Computed defect formation energy and density of states near the Fermi level for point defects in crystals that contain silicon

The table lists the defect formation energy and density of states near the Fermi level of 11 point defects in crystals that contain silicon, calculated with PBEsol in Quantum ESPRESSO 7.5.

<table>
<tr><th>crystal</th><th>crystal structure</th><th>defect</th><th>defect formation energy (eV)</th><th>DOS within 0.4 eV of the Fermi level (states/eV per atom)</th></tr>
<tr><td>TaSi3C4</td><td>P3m1</td><td>Si vacancy (site 2 of 3), cell of 31 atoms</td><td>5.4</td><td>0.2</td></tr>
<tr><td>WSiGe</td><td>Cmmm</td><td>Si-on-W antisite (next to 4 Ge and 6 Si), cell of 36 atoms</td><td>4.1</td><td>0.3</td></tr>
<tr><td>WSiC2</td><td>P3m1</td><td>C-on-Si antisite (site 2 of 2), cell of 32 atoms</td><td>3.8</td><td>0.4</td></tr>
<tr><td>NbSi2</td><td>I4/mmm</td><td>Nb vacancy, cell of 26 atoms</td><td>3.1</td><td>0.4</td></tr>
<tr><td>CoIrSi4</td><td>R-3m</td><td>Si vacancy (10-fold site), cell of 23 atoms</td><td>2.7</td><td>0.4</td></tr>
<tr><td>ZrCuSi2</td><td>P4/nmm</td><td>Cu vacancy, cell of 31 atoms</td><td>1.5</td><td>0.4</td></tr>
<tr><td>Ti3Al3Si2C4</td><td>P3m1</td><td>Si vacancy (site 2 of 2), cell of 47 atoms</td><td>1.0</td><td>0.3</td></tr>
<tr><td>Pd4SiGe</td><td>P-6</td><td>Ge-on-Si antisite (site 2 of 2), cell of 36 atoms</td><td>0.7</td><td>0.2</td></tr>
<tr><td>Ti3VSi4</td><td>Pmmm</td><td>V-on-Si antisite (site 1 of 2), cell of 32 atoms</td><td>0.6</td><td>0.7</td></tr>
<tr><td>TaSiC2</td><td>P3m1</td><td>Si-on-Ta antisite (site 1 of 3), cell of 36 atoms</td><td>0.5</td><td>0.3</td></tr>
<tr><td>TaSi4C5</td><td>P3m1</td><td>Si-on-Ta antisite, cell of 40 atoms</td><td>−0.5</td><td>0.1</td></tr>
</table>

Knowing the defect formation energy of a crystal in this set says little about its density of states near the Fermi level. No crystal in the table exceeds the Si vacancy in TaSi3C4 in defect formation energy, at 5.4 eV, and none falls below the Si-on-Ta antisite in TaSi4C5, at −0.5 eV. The defects are neutral, and their energies refer to atoms exchanged with the pure elements.